## Crystals of three elements, calculated minimum direct gaps

The following table contains calculated minimum direct gaps for 17 crystals of three elements. The calculations used LDA as implemented in ABINIT. Structural relaxation preceded these calculations and was performed with HSE06. Values of the mean atomic mass were not calculated but follow from the composition stated in the formula.

| crystal | mean atomic mass (u) | minimum direct gap (eV) |
|---|---|---|
| Mg3BN3 (P4/mmm) | 18.0 | 0.577 |
| ZrSiS4 (I4_1/amd) | 41.3 | 1.611 |
| CsRbS (P4/nmm) | 83.5 | 1.622 |
| AlAgS2 (P3m1) | 49.7 | 1.676 |
| Sr2PbO4 (I4/mmm) | 63.8 | 1.849 |
| RbKS (P4/nmm) | 52.2 | 1.849 |
| SrTiO3 (R-3c) | 36.7 | 1.850 |
| CuScO2 (R-3m) | 35.1 | 2.216 |
| RbLiS (P4/nmm) | 41.5 | 2.589 |
| InAsO3 (R3m) | 47.5 | 2.925 |
| GaAsO3 (R3m) | 38.5 | 3.134 |
| Si5SnN8 (Pm) | 26.5 | 3.292 |
| KNbO3 (R3m) | 36.0 | 3.399 |
| SrHfO3 (R-3c) | 62.8 | 4.102 |
| YAsO3 (R3m) | 42.4 | 4.390 |
| Sr2SiO4 (I4/mmm) | 38.2 | 4.518 |
| MgSiO3 (Cmcm) | 20.1 | 5.181 |

The values show no systematic dependence of the minimum direct gap on the mean atomic mass. Sr2PbO4 and SrHfO3 have nearly the same mean atomic mass (63.8 u and 62.8 u) but clearly different values of minimum direct gap (1.849 eV and 4.102 eV).